For 10 crystals that contain caesium, the table gives the maximum zone-centre phonon frequency without LO shift, mean nearest-neighbour distance, minimum direct gap and formation energy that GPAW yields at the PBE level.

```
crystal      structure  max. phonon at Γ, no LO shift (cm⁻¹)  mean nearest-neighbour distance (Å)  minimum direct gap (eV)  formation energy (eV/atom)
Cs3HBr2          P-6m2                                 489.4                                 3.54                      3.0                     -1.2646
Cs2BrF            R-3m                                 140.6                                 3.27                      4.3                     -2.2155
Cs2PdCl4        P4/mmm                                 304.1                                 2.70                      1.7                     -1.4626
Cs2HF             R-3m                                 592.4                                 3.11                      3.4                     -1.3936
CsH          CsCl type                                 292.0                                 3.33                      2.7                     -0.1139
CsRbLu2Se4        C2/m                                 165.3                                 3.02                      2.0                     -1.6700
CsLi3S2          P-3m1                                 658.0                                 2.52                      2.8                     -1.0351
Cs2ClF            R-3m                                 164.8                                 3.22                      4.9                     -2.2975
CsRb3Br2Cl2     I4/mmm                                 110.0                                 3.45                      4.5                     -1.9190
Cs5ICl4         P4/mmm                                 139.0                                 3.57                      4.1                     -1.8388
```

A higher formation energy tends to go with a smaller minimum direct gap in this set. Cs3HBr2 and CsRbLu2Se4 run against this tendency: Cs3HBr2 has the higher formation energy of the two (-1.2646 eV/atom against -1.6700 eV/atom), yet its minimum direct gap, 3.0 eV, is larger than that of CsRbLu2Se4, 2.0 eV. CsLi3S2 and Cs2PdCl4 likewise break the pattern. CsLi3S2 shows the higher formation energy, -1.0351 eV/atom compared with -1.4626 eV/atom, but its minimum direct gap is larger, at 2.8 eV compared with 1.7 eV for Cs2PdCl4. The minimum direct gap ranges from 1.7 eV for Cs2PdCl4 to 4.9 eV for Cs2ClF. Splitting the table, we find a mean minimum direct gap of 4.2 eV for the 3 crystals that contain fluorine and of 3.0 eV for all others.